### Defect formation energy and outward shift of the neighbours of sulfur vacancies

In this example we look at 14 sulfur vacancies. For each of them the table gives the defect formation energy and outward shift of the neighbours, all calculated with SevenNet-0 using SevenNet.

| crystal | crystal structure | defect | defect formation energy (eV) | mean outward shift of neighbours (Å) |
|---|---|---|---|---|
| Ga2NiS4 | – | S vacancy (4-fold site), sheet, cell of 27 atoms | 0.750 | -0.284 |
| BiSb3Te3S3 | – | S vacancy (next to 2 Bi and 1 Sb), sheet, cell of 19 atoms | 0.973 | 0.109 |
| MgSn2Se2S | P-3m1 | S vacancy, cell of 23 atoms | 1.309 | -0.106 |
| Pb3SeS2 | P-3m1 | S vacancy (site 2 of 2), cell of 35 atoms | 1.315 | 0.103 |
| V4GeS8 | F-43m | S vacancy (4-fold site), cell of 25 atoms | 1.497 | 0.097 |
| SnPb2S3 | P-3m1 | S vacancy (next to 6 Pb), cell of 23 atoms | 1.575 | -0.005 |
| TiPbSO2 | P4mm | S vacancy, cell of 29 atoms | 1.952 | 0.716 |
| ZnHgS2 | R3m | S vacancy (next to 1 Hg and 3 Zn), cell of 27 atoms | 1.959 | -0.240 |
| Ga8Se5S3 | – | S vacancy (site 1 of 3), sheet, cell of 31 atoms | 2.054 | -0.180 |
| NbS2 | – | S vacancy, sheet, cell of 35 atoms | 2.099 | 0.263 |
| LiHS | Pmc2_1 | S vacancy (site 2 of 2), cell of 23 atoms | 2.260 | -1.385 |
| CuS | P6_3/mmc | S vacancy (5-fold site), cell of 35 atoms | 2.362 | -0.466 |
| Cd5Te2SeS2 | R3m | S vacancy (site 1 of 2), cell of 29 atoms | 2.508 | -0.166 |
| ZnCd3S4 | Cm | S vacancy (site 1 of 4), cell of 31 atoms | 2.539 | 0.081 |

If we compare the defect formation energy with the outward shift of the neighbours, no clear pattern appears in these data.